The following table holds 7 films with (110) faces together with their band gap, ionisation energy and electron affinity, all calculated by me with SCAN in VASP. I did not relax the structures again, as this had been done beforehand with PBEsol.

| crystal | crystal structure | film | band gap (eV) | ionisation energy (eV) | electron affinity (eV) |
|---|---|---|---|---|---|
| SnO2(110) | rutile | 16.8 Å | 1.0 | 7.710 | 6.7 |
| AlSb(110) | zinc blende | 4.4 Å | 1.6 | 5.330 | 3.8 |
| NaBS2(110) | P2_1/c | 8.5 Å | 2.4 | 5.319 | 2.9 |
| SrCaS2(110) | – | 8 Å, Ca at the surface | 2.7 | 4.832 | 2.1 |
| SrS(110) | – | 8 Å, Sr at the surface | 2.8 | 4.357 | 1.6 |
| Sc2AlGaN4(110) | P4/mmm | 6.5 Å | 0.6 | 3.946 | 3.3 |
| BaSrS2(110) | – | 8 Å, Ba at the surface | 2.6 | 3.704 | 1.1 |

Among these crystals, the band gap of SrS(110) is largest, at 2.8 eV, while that of Sc2AlGaN4(110) is smallest, at 0.6 eV. Crystals with a larger electron affinity mostly have a smaller band gap. The tendency does not hold for SnO2(110) and Sc2AlGaN4(110): although the electron affinity of SnO2(110) (6.7 eV) is larger than that of Sc2AlGaN4(110) (3.3 eV), the band gap of SnO2(110) (1.0 eV) is larger than that of Sc2AlGaN4(110) (0.6 eV). The 4 crystals that contain sulfur have a mean band gap of 2.6 eV. For the others the mean is 1.1 eV.